**Table of maximum shift of a host atom, defect formation energy and gap between filled and empty levels for point defects in crystals that contain oxygen**

Listed here are maximum shift of a host atom, defect formation energy and gap between filled and empty levels for 9 point defects in crystals that contain oxygen. The values were obtained from calculations with vdW-DF-cx in SIESTA.

```
crystal,crystal structure,defect,max. shift of a host atom (Å),defect formation energy (eV),gap between filled and empty levels (eV)
LiCu3O2,R-3m,"Li vacancy, cell of 23 atoms",0.22,2.813,0.000
Sn3PbO8,Cmmm,"O vacancy (site 2 of 3), cell of 23 atoms",0.71,2.372,0.739
MgZn2O3,I-4m2,"Zn vacancy, cell of 29 atoms",0.19,6.380,0.000
NiSnCl2O2,Pmm2,"O vacancy (site 2 of 2), cell of 23 atoms",0.21,3.497,0.192
Li8PbO6,R-3,"O vacancy, cell of 29 atoms",0.52,3.562,1.180
KCaCO3F,P-6m2,"Ca interstitial, cell of 29 atoms",2.81,0.831,1.843
NiO,P4_2/mmc,"O vacancy, cell of 31 atoms",0.15,3.596,0.000
Ba2TiPbO6,Fm-3m,"O vacancy, cell of 29 atoms",0.48,2.452,0.693
ZrTi2Pb3O9,Pm,"Pb vacancy (8-fold site), cell of 29 atoms",0.57,4.563,0.472
```

In general, the maximum shift of a host atom is larger where the gap between filled and empty levels is larger. Not all crystals follow this pattern. For the O vacancy in NiSnCl2O2, the gap between filled and empty levels is 0.192 eV and thus larger than the 0.000 eV of the Li vacancy in LiCu3O2, while the maximum shift of a host atom of the O vacancy in NiSnCl2O2 (0.21 Å) is smaller than that of the Li vacancy in LiCu3O2 (0.22 Å). Neutral defects are assumed throughout, with energies for atoms exchanged with the pure elements.